### Formation energy and maximum atomic spin moment of crystals of space group R-3m

Calculated with PBE in VASP, the formation energy and maximum atomic spin moment of 11 crystals of space group R-3m are listed here.

| crystal | formation energy (eV/atom) | max. spin moment of an atom (μB) |
|---|---|---|
| CaZn2Co9 | 0.09 | 1.68 |
| Y2Fe17B3 | -0.09 | 2.63 |
| Lu2Fe17C3 | -0.09 | 2.60 |
| MnAl2B6 | -0.11 | 0.94 |
| Nb4Co7W2 | -0.14 | 0.50 |
| Mn4Ga3Co8Ge | -0.24 | 2.83 |
| Fe3Co3S8 | -0.42 | 1.49 |
| Y4Fe9Si3Ge2 | -0.42 | 1.76 |
| LiCo7O8 | -0.81 | 2.56 |
| EuZnTe2 | -0.83 | 6.59 |
| Fe3BiO8 | -1.06 | 1.55 |

The formation energy is highest for CaZn2Co9 and lowest for Fe3BiO8. The table shows no clear tendency connecting formation energy with maximum atomic spin moment.